## Table of ionisation energy, electron affinity and band gap for films that contain fluorine

For 10 films that contain fluorine, the table gives the ionisation energy, electron affinity and band gap as calculated in Quantum ESPRESSO 7.5 at the LDA level. These calculations start from structures relaxed with PBE.

| crystal | crystal structure | film | ionisation energy (eV) | electron affinity (eV) | band gap (eV) |
|---|---|---|---|---|---|
| K3Ag2F5(001) | – | 14 Å, Ag at the surface | 6.55 | 5.059 | 1.5 |
| Ca2BrF3(010) | – | 8 Å, Br at the surface | 6.15 | 4.076 | 2.1 |
| Ca2HF3(010) | – | 8 Å, H at the surface | 5.55 | 2.689 | 2.9 |
| Ca2ClF3(010) | – | 8 Å, Cl at the surface | 7.01 | 3.900 | 3.1 |
| Cs2IF(11-20) | R-3m | 9.6 Å | 5.37 | 2.116 | 3.3 |
| PbF2(111) | fluorite | 6.9 Å | 7.03 | 2.609 | 4.4 |
| Rb2K3F5(001) | – | 14 Å, Rb at the surface | 5.81 | 0.874 | 4.9 |
| KF(001) | – | 14 Å, K at the surface | 6.37 | 1.074 | 5.3 |
| CaF2(010) | – | 8 Å, F at the surface | 8.32 | 2.837 | 5.5 |
| BaSrF4(11-20) | R-3m | 8.6 Å | 6.83 | 1.242 | 5.6 |

Compared pair by pair, the crystal whose band gap is larger usually has the smaller electron affinity. The tendency does not hold for CaF2(010) and Cs2IF(11-20). Although CaF2(010) has a larger band gap (5.5 eV against 3.3 eV), its electron affinity of 2.837 eV is larger than the 2.116 eV of Cs2IF(11-20).